**Table of distance to the site's neighbours and maximum gap near the Fermi level for point defects in crystals that contain magnesium**

Here are distance to the site's neighbours and maximum gap near the Fermi level for 12 point defects in crystals that contain magnesium. The calculations used HSE06 and were carried out in VASP.

```
crystal	crystal structure	defect	mean distance to neighbours (Å)	max. gap near the Fermi level (eV)
MgO	rock salt	Ca-doped, cell of 54 atoms	2.22	6.43
MgAl2O4	Cmcm	6.25% S	2.22	5.48
MgGeO3	R-3	16.7% S	2.52	4.53
MgZnO2	I-42d	25% Li, +0.75% biaxial strain in the (001) plane	2.01	3.38
MgPSe3	–	12.5% Si, sheet	2.24	2.80
MgZnSe2	Cm	Al-doped, +0.8% biaxial strain in the (10-10) plane, cell of 32 atoms	2.46	2.40
MgSe	rock salt	In-doped, cell of 54 atoms	2.81	1.85
Mg3BN3	P6_3/mmc	Se-doped, cell of 56 atoms	2.43	1.77
Mg2Si2AsP3	C2	Bi-doped, cell of 64 atoms	2.69	1.77
MgHgTe2	I-42d	Cl-doped, cell of 40 atoms	3.12	1.54
Li2Mg2BiAs	P-4m2	25% Sn	2.83	0.50
Mg8SiGe3	Pm-3m	Sb-doped, cell of 24 atoms	2.92	0.34
```

Where the maximum gap near the Fermi level is larger, the distance to the site's neighbours is usually smaller. Compare MgGeO3 with 16.7% S with MgPSe3 with 12.5% Si. The maximum gap near the Fermi level of MgGeO3 with 16.7% S, 4.53 eV, is larger than the 2.80 eV of MgPSe3 with 12.5% Si. The distance to the site's neighbours of MgGeO3 with 16.7% S, 2.52 Å, is larger than the 2.24 Å of MgPSe3 with 12.5% Si. This goes against the tendency. The maximum gap near the Fermi level ranges from 0.34 eV for Sb-doped Mg8SiGe3 to 6.43 eV for Ca-doped MgO. For the 4 crystals that contain oxygen, the maximum gap near the Fermi level averages 4.96 eV. For all others it averages 1.62 eV.